The table reports band gaps for 9 crystals that contain nitrogen. These values were not measured but calculated, with rSCAN in GPAW. Prior to these calculations, the structures were relaxed with PBEsol. It should be kept in mind that the mean atomic mass follows from the formula and is not a calculated result.

```json
[
  {"crystal": "GaInAsN", "structure": "R3m", "band gap (eV)": 0.000, "mean atomic mass (u)": 68},
  {"crystal": "Ga4As2PN", "structure": "I-4", "band gap (eV)": 0.861, "mean atomic mass (u)": 59},
  {"crystal": "GaBSbN", "structure": "P3m1", "band gap (eV)": 0.000, "mean atomic mass (u)": 54},
  {"crystal": "Ga4AsPN2", "structure": "Amm2", "band gap (eV)": 0.000, "mean atomic mass (u)": 52},
  {"crystal": "VCrMo2N4", "structure": "P-6m2", "band gap (eV)": 0.000, "mean atomic mass (u)": 44},
  {"crystal": "Ga3AlN4", "structure": "P3m1", "band gap (eV)": 2.966, "mean atomic mass (u)": 37},
  {"crystal": "MgGeN2", "structure": "R3m", "band gap (eV)": 0.605, "mean atomic mass (u)": 31},
  {"crystal": "Al2GaBP2N2", "structure": "Pm", "band gap (eV)": 1.180, "mean atomic mass (u)": 28},
  {"crystal": "NaLiN2O6", "structure": "R-3", "band gap (eV)": 3.540, "mean atomic mass (u)": 15}
]
```

An inverse relation between band gap and mean atomic mass is seen: the crystals with a larger band gap mostly show a lower mean atomic mass. One deviation is seen for Ga4As2PN compared with VCrMo2N4: the band gap is larger for Ga4As2PN (0.861 eV) than for VCrMo2N4 (0.000 eV), whereas the mean atomic mass of Ga4As2PN (59 u) is higher than that of VCrMo2N4 (44 u).